### Density of states near the Fermi level and work function in films with (101) faces

This table holds density of states near the Fermi level and work function of 8 films with (101) faces. Each value is an LDA result from CP2K 2026.2. Geometries were taken from PBE relaxations done before these calculations.

| crystal | crystal structure | film | DOS within 0.2 eV of the Fermi level (states/eV per atom) | work function (eV) |
|---|---|---|---|---|
| Zr2Al(101) | I4/mcm | 16.9 Å | 1.1 | 3.914 |
| TiMo5(101) | P4/mmm | 6.0 Å | 1.1 | 4.209 |
| TiV4Si3(101) | I4/mcm | 8.5 Å | 0.9 | 4.549 |
| MoN(101) | I4/mmm | 11.0 Å | 0.7 | 4.834 |
| FeNi(101) | P4/mmm | 6.2 Å | 1.0 | 4.893 |
| CoNiSi4(101) | P4/mmm | 12.4 Å | 0.3 | 5.043 |
| Ni2B(101) | I4/mcm | 8.1 Å | 0.6 | 5.062 |
| TlCu2Te2(101) | I4/mmm | 11.7 Å | 0.4 | 5.090 |

Crystals with a larger work function mostly have a lower density of states near the Fermi level. The tendency does not always hold. For FeNi(101), the work function is larger than for TiV4Si3(101) (4.893 eV against 4.549 eV), and still its density of states near the Fermi level is higher (1.0 states/eV per atom against 0.9 states/eV per atom). 5.090 eV for TlCu2Te2(101) is the largest work function listed. The smallest is 3.914 eV, for Zr2Al(101). Mean work function: 4.999 eV for the 3 crystals that contain nickel, 4.519 eV for the others.